## Calculated effective hole mass and formation energy of crystals of space group P1 that contain oxygen

Listed below are the effective hole mass and formation energy of 19 crystals of space group P1 that contain oxygen, as calculated in GPAW with PBEsol.

```
crystal        hole mass (mₑ)  formation energy (eV/atom)
Sc2TaNbO8                 3.7                     -3.2019
LuYSiGeO7                 2.8                     -2.9362
Ba4Si3GeO12               3.5                     -2.8104
Ta3VO10                   4.2                     -2.6804
La8Se7SO4                 0.7                     -2.5992
HfSiSnO6                  3.8                     -2.4729
Mg4Si2GeSnO12             4.0                     -2.4182
HfSiCO6                   2.6                     -2.3635
Mg4ZnCdO6                 1.1                     -2.1730
Ta2SbAsO8                 1.1                     -2.1607
BaSr3Sn4O8                0.8                     -2.0798
Ba3SrSn4O8                0.8                     -2.0644
Mg3Zn2CdO6                0.9                     -1.9749
CrWMo2O12                 1.7                     -1.8997
MgZnCd2O4                 0.4                     -1.5135
ZrSi2GeN4O2               1.5                     -1.4268
K4Zn3CdO6                 0.7                     -1.3387
K4ZnCd3O6                 0.6                     -1.2122
Ge2SnS4O2                 1.0                     -0.6730
```

- The effective hole mass ranges from 0.4 mₑ for MgZnCd2O4 to 4.2 mₑ for Ta3VO10.
- In most cases, a larger effective hole mass is accompanied by a lower formation energy.
- The tendency does not hold for CrWMo2O12 and La8Se7SO4. The effective hole mass is 1.7 mₑ for CrWMo2O12 and 0.7 mₑ for La8Se7SO4, but the formation energy of CrWMo2O12, -1.8997 eV/atom, is higher than the -2.5992 eV/atom of La8Se7SO4.
- A further exception is found for ZrSi2GeN4O2 and BaSr3Sn4O8. Although ZrSi2GeN4O2 has the larger effective hole mass (1.5 mₑ against 0.8 mₑ), its formation energy of -1.4268 eV/atom is higher than that of BaSr3Sn4O8, which is -2.0798 eV/atom.